### Computed band gap and density for crystals that contain calcium

For 8 crystals that contain calcium we calculated the band gap and density with r2SCAN, using VASP. The results are collected in the table below. The mean atomic mass follows from the formula, so it does not depend on the method used.

```
crystal               band gap (eV)  density (g/cm³)  mean atomic mass (u)
CaMgGe4O10 (P1)                3.29              4.9                    32
Ca3PCl3 (Pm-3m)                2.18              2.3                    37
CaSiAsP (I2_12_12_1)           1.46              3.2                    44
CaTi2PbO6 (Pmm2)               2.78              5.7                    44
Ca2SeS (P4/mmm)                2.66              3.2                    48
CaZnCu4 (Cmmm)                 0.00              6.5                    60
Ca3ZnSe4 (Pm-3m)               0.00              4.2                    63
CaCdPd2 (Heusler)              0.00              8.0                    91
```

Sorting by band gap and by mean atomic mass gives broadly opposite orders, since crystals with a larger band gap tend to have a lower mean atomic mass. CaTi2PbO6 and Ca3PCl3 go against this tendency. The band gap of CaTi2PbO6 (2.78 eV) is larger than that of Ca3PCl3 (2.18 eV), yet its mean atomic mass (44 u) is higher than the mean atomic mass of Ca3PCl3 (37 u).

Keep in mind that these calculations say nothing about whether every crystal listed can actually be made. Some are known only on paper.